Here we look at 8 crystals that contain niobium. Their mean nearest-neighbour distance and formation energy, given in the table, come from calculations with LDA carried out in Quantum ESPRESSO 7.5. The mean atomic mass is simply obtained from the formula of each crystal, not from the calculations.

```
crystal    structure  mean nearest-neighbour distance (Å)  mean atomic mass (u)  formation energy (eV/atom)
Nb3V3As2         R32                                2.489                  72.7                       −0.41
Nb4Al2CN       P-3m1                                2.318                  56.5                       −0.76
NbMoN2         P-3m1                                2.165                  54.2                       −1.15
Nb4CN3          P3m1                                2.169                  53.2                       −1.19
NbCrMo2N4      P-3m1                                2.103                  49.1                       −1.01
Ti2Nb2VN5        R3m                                2.090                  40.3                       −1.73
Ti3NbC4         R-3m                                2.146                  35.6                       −0.88
LiNbCrO4        Imma                                1.939                  30.8                       −2.52
```

As a rule, though not without exceptions, a larger mean nearest-neighbour distance goes together with a higher formation energy in this table. A case that runs against it is Nb4CN3, whose mean nearest-neighbour distance of 2.169 Å exceeds the 2.103 Å of NbCrMo2N4, while its formation energy of −1.19 eV/atom is lower than the value for NbCrMo2N4, −1.01 eV/atom. The formation energy is highest for Nb3V3As2, at −0.41 eV/atom, and lowest for LiNbCrO4, at −2.52 eV/atom.